This entry records minimum direct gaps of 13 crystals that contain phosphorus. The values were calculated with PBEsol0, using PySCF 2.15.1. Relaxation of the structures had been done with PBEsol, ahead of the calculations listed here. The mean atomic mass came from the formula, not from the calculations.

```
crystal               mean atomic mass (u)  minimum direct gap (eV)
B2PN (P3m1)                          16.65                      2.6
LiZnP (half-Heusler)                 34.43                      3.1
GaBP2 (P-4m2)                        35.62                      2.1
Al2AsP (P-4m2)                       39.96                      2.8
K2CuP (Cmcm)                         43.18                      2.6
AlGa3As2P2 (P-4m2)                   55.99                      2.6
Ga3InAsP3 (P3m1)                     61.48                      2.1
GaInP2 (P-4m2)                       61.62                      2.3
AlInAsP (P3m1)                       61.92                      2.1
CaCd2P2 (P-3m1)                      65.37                      2.3
LaAlAsP (P3m1)                       67.95                      1.8
AlIn3As3P (P3m1)                     78.40                      1.5
In3As2P (I-4m2)                      87.55                      1.0
```

Where the mean atomic mass was higher, the minimum direct gap was mostly smaller. AlGa3As2P2 and GaBP2 did not fit the tendency. AlGa3As2P2 had the higher mean atomic mass, 55.99 u against 35.62 u, and still the larger minimum direct gap, 2.6 eV against 2.1 eV. In minimum direct gap, the table spanned 1.0 eV (In3As2P) to 3.1 eV (LiZnP).